Oxygen vacancies compared by maximum gap near the Fermi level and maximum shift of a host atom

We start from 8 oxygen vacancies. For each of them the table gives the maximum gap near the Fermi level and maximum shift of a host atom, calculated at the LDA level with CP2K 2026.2.

| crystal | crystal structure | defect | max. gap near the Fermi level (eV) | max. shift of a host atom (Å) |
|---|---|---|---|---|
| TiO2 | C222_1 | O vacancy (site 1 of 3), cell of 35 atoms | 2.717 | 0.243 |
| Mg5ZnO6 | P2/m | O vacancy (site 3 of 4), cell of 23 atoms | 2.209 | 0.232 |
| Ti2SnPb3O9 | Cm | O vacancy (site 2 of 6), cell of 44 atoms | 1.972 | 0.568 |
| Mg4ZnCdO6 | P2/m | O vacancy (site 2 of 4), cell of 23 atoms | 1.788 | 0.294 |
| Ge3SnO8 | Cmmm | O vacancy (site 2 of 3), cell of 23 atoms | 1.619 | 0.343 |
| SnO | – | O vacancy, sheet, cell of 35 atoms | 1.328 | 0.362 |
| ZrSn3O8 | Immm | O vacancy (site 3 of 3), cell of 23 atoms | 1.230 | 0.357 |
| CaCdO2 | P4/mmm | O vacancy (next to 4 Ca and 2 Cd), cell of 31 atoms | 0.547 | 0.116 |

We looked for a link between the maximum shift of a host atom and the maximum gap near the Fermi level in this table and found none that is clear. The maximum gap near the Fermi level is largest for the O vacancy in TiO2, at 2.717 eV, and smallest for the O vacancy in CaCdO2, at 0.547 eV.